Table of effective hole mass and mean nearest-neighbour distance for crystals that contain mercury

For 16 crystals that contain mercury I computed effective hole mass and mean nearest-neighbour distance at the PBEsol level in VASP 6.6.1. The table gives the values.

\begin{tabular}{lrrr}
\hline
crystal & structure & hole mass (mₑ) & mean nearest-neighbour distance (Å) \\
\hline
MgZn2HgS4 & Pm & 0.35 & 2.36 \\
Zn3CdHg2S6 & Cm & 0.27 & 2.39 \\
Zn3Hg2SeS4 & R3m & 0.19 & 2.39 \\
Zn3Cd2HgS6 & P3m1 & 0.40 & 2.40 \\
Mg3HgS4 & P3m1 & 0.43 & 2.46 \\
ZnCd9Hg2S12 & Cm & 0.27 & 2.48 \\
ZnHgPbS3 & P3m1 & 0.42 & 2.48 \\
Mg3HgSe2S2 & P3m1 & 0.36 & 2.51 \\
Cd5HgSeS5 & Cm & 0.24 & 2.54 \\
MgHgSe2 & P-4m2 & 0.18 & 2.59 \\
BeCd2HgTe4 & Pmm2 & 0.15 & 2.63 \\
BaHgSe2 & R-3m & 0.69 & 2.64 \\
Zn3Cd4HgTe8 & C2 & 0.13 & 2.69 \\
Ag6HgCl8 & Fm-3m & 0.68 & 2.70 \\
Cd4HgTe5 & I-4 & 0.08 & 2.81 \\
HgPb5Te5S & Cm & 0.35 & 2.92 \\
\hline
\end{tabular}

Comparing the mean nearest-neighbour distance with the effective hole mass, I find no consistent pattern. Of all the crystals, HgPb5Te5S has the largest mean nearest-neighbour distance, at 2.92 Å, and MgZn2HgS4 has the smallest, at 2.36 Å.

Calculations of this kind say nothing about whether each of these crystals can be made, and some exist only on paper.